This table gives mean nearest-neighbour distance and density of states near the Fermi level for 8 films with (10-11) faces. They were computed in the unnamed code at the r2SCAN level.

```
crystal,crystal structure,film,mean nearest-neighbour distance (Å),DOS within 0.2 eV of the Fermi level (states/eV per atom)
HfB2(10-11),P6/mmm,6.4 Å,1.9829,0.3
Sb3Te2(10-11),R-3m,10.9 Å,2.8863,0.3
Ag(10-11),P6_3/mmc,6.6 Å,2.8451,0.3
BaSi2(10-11),P6/mmm,8.7 Å,2.7227,0.4
Ta18Al19Ga2(10-11),–,"13 Å, Ga at the surface",2.6332,0.6
Os(10-11),hcp,12.5 Å,2.6183,0.8
YZr3(10-11),–,"10 Å, Y at the surface",3.1278,1.1
Pt3Ru2(10-11),R-3m,7.0 Å,2.5988,1.2
```

Sorting the crystals by mean nearest-neighbour distance reveals no clear pattern in the density of states near the Fermi level. At 3.1278 Å, the mean nearest-neighbour distance of YZr3(10-11) is the largest in the table. The smallest is that of HfB2(10-11), at 1.9829 Å.